Below are the mean nearest-neighbour distance, density of states near the Fermi level and maximum atomic spin moment of 14 crystals of space group P3m1, each obtained from an LDA calculation in SIESTA.

```
crystal   mean nearest-neighbour distance (Å)  DOS within 0.2 eV of the Fermi level (states/eV per atom)  max. spin moment of an atom (μB)
CoCuAgIr                                 2.56                                                      1.022                             1.535
Re2TeSe3                                 2.55                                                      0.814                             0.001
YMoSe3                                   2.54                                                      0.602                             0.874
VSnSe2S2                                 2.51                                                      0.435                             1.155
NbReSe3S                                 2.50                                                      0.769                             0.000
FeNiPt                                   2.48                                                      0.860                             2.744
CoNiPt2                                  2.48                                                      1.172                             1.839
ReWSe3S                                  2.48                                                      0.578                             0.000
AlCoCuIr                                 2.46                                                      0.936                             0.561
Co5CuAg2                                 2.45                                                      0.893                             1.561
ReMoSeS3                                 2.41                                                      0.597                             0.000
Al2Co5Cu                                 2.41                                                      0.881                             1.518
Co5Ni2Cu                                 2.40                                                      0.963                             1.571
TiWCN                                    2.15                                                      0.544                             0.000
```

Where the density of states near the Fermi level is higher, the maximum atomic spin moment is usually larger too. NbReSe3S has a higher density of states near the Fermi level than VSnSe2S2 (0.769 states/eV per atom against 0.435 states/eV per atom). Its maximum atomic spin moment is nevertheless smaller: 0.000 μB against 1.155 μB. The same holds for CoCuAgIr against FeNiPt: density of states near the Fermi level 1.022 states/eV per atom against 0.860 states/eV per atom, hence higher for CoCuAgIr, while the maximum atomic spin moment of CoCuAgIr (1.535 μB) is smaller than the 2.744 μB of FeNiPt. Mean maximum atomic spin moment: 2.051 μB for the 3 crystals that contain nickel, 0.655 μB for the rest.